### Computed volume per atom and formation energy of crystals of two elements

For 11 crystals of two elements, PET-MAD-S 1.6+D3(BJ) calculations in UPET yield the volume per atom and formation energy shown in the table. The calculations do not produce the mean atomic mass. The formula determines it.

<table>
<tr><th>crystal</th><th>structure</th><th>volume per atom (Å³)</th><th>formation energy (eV/atom)</th><th>mean atomic mass (u)</th></tr>
<tr><td>P2S3</td><td>P2_1/c</td><td>22.572</td><td>−0.258</td><td>31.6</td></tr>
<tr><td>SiC</td><td>R3m</td><td>10.241</td><td>−0.364</td><td>20.0</td></tr>
<tr><td>As2S3</td><td>P2_1/c</td><td>23.681</td><td>−0.244</td><td>49.2</td></tr>
<tr><td>BiI3</td><td>R-3</td><td>42.311</td><td>−0.800</td><td>147.4</td></tr>
<tr><td>LaCl3</td><td>P6_3/m</td><td>26.337</td><td>−2.873</td><td>61.3</td></tr>
<tr><td>CuCl</td><td>wurtzite</td><td>18.779</td><td>−0.548</td><td>49.5</td></tr>
<tr><td>LaBr3</td><td>P6_3/m</td><td>30.793</td><td>−2.527</td><td>94.7</td></tr>
<tr><td>SrB6</td><td>Pm-3m</td><td>10.346</td><td>−0.550</td><td>21.8</td></tr>
<tr><td>Si3N4</td><td>P31c</td><td>10.347</td><td>−1.360</td><td>20.0</td></tr>
<tr><td>MgSe</td><td>wurtzite</td><td>25.937</td><td>−1.472</td><td>51.6</td></tr>
<tr><td>GaSe</td><td>P6_3mc</td><td>24.396</td><td>−0.690</td><td>74.3</td></tr>
</table>

In general, where the mean atomic mass is higher, the volume per atom is larger too. Compare CuCl and P2S3. The mean atomic mass of CuCl is higher, 49.5 u against 31.6 u, yet its volume per atom of 18.779 Å³ is smaller than the 22.572 Å³ of P2S3.